Calculations with r2SCAN in VASP were carried out for 19 crystals of four elements. The table gives the resulting band gap and volume per atom.

| crystal | band gap (eV) | volume per atom (Å³) |
|---|---|---|
| Hg5TeSe3S (Imm2) | 0.000 | 30.1 |
| Ba2YTaO6 (Fm-3m) | 3.977 | 15.2 |
| TiNb3Al2Rh6 (P-3m1) | 0.000 | 15.1 |
| Nb2Mo2Si5Ge3 (Amm2) | 0.000 | 14.6 |
| NaIn2AgSe4 (I-4) | 1.101 | 29.3 |
| ZrMoSiGe (Pmmm) | 0.000 | 16.6 |
| Cd5TeSe3S (Imm2) | 0.902 | 29.4 |
| Zn4AlInO7 (P6_3/mmc) | 1.768 | 11.5 |
| Ti2NiIrSi2 (Pmn2_1) | 0.000 | 13.8 |
| NiPdIrSi6 (Imm2) | 0.000 | 14.6 |
| CaYPS (P4/mmm) | 0.230 | 23.0 |
| YSc2In2N5 (I4mm) | 1.052 | 12.7 |
| Zn2InAgSe4 (I-42m) | 0.941 | 25.3 |
| MgCdGe2O4 (Pm) | 1.380 | 14.2 |
| Al3Ga2Sb4As (Cm) | 0.896 | 27.9 |
| TiNb4VN6 (Pmm2) | 0.000 | 10.2 |
| Al12Sb2AsP9 (Cm) | 0.820 | 22.0 |
| YCu3Au2O6 (C2/m) | 0.651 | 15.0 |
| Al4In2As5P (Pm) | 1.646 | 24.1 |

The volume per atom and the band gap do not appear to be related in any systematic way here. At the two ends of the range in volume per atom are TiNb4VN6, with 10.2 Å³, and Hg5TeSe3S, with 30.1 Å³. Although the volume per atom is almost identical for Ba2YTaO6 (15.2 Å³) and TiNb3Al2Rh6 (15.1 Å³), the band gap is 3.977 eV for the former and 0.000 eV for the latter. The 4 crystals that contain selenium have a mean volume per atom of 28.5 Å³, compared with 16.7 Å³ for the remaining ones.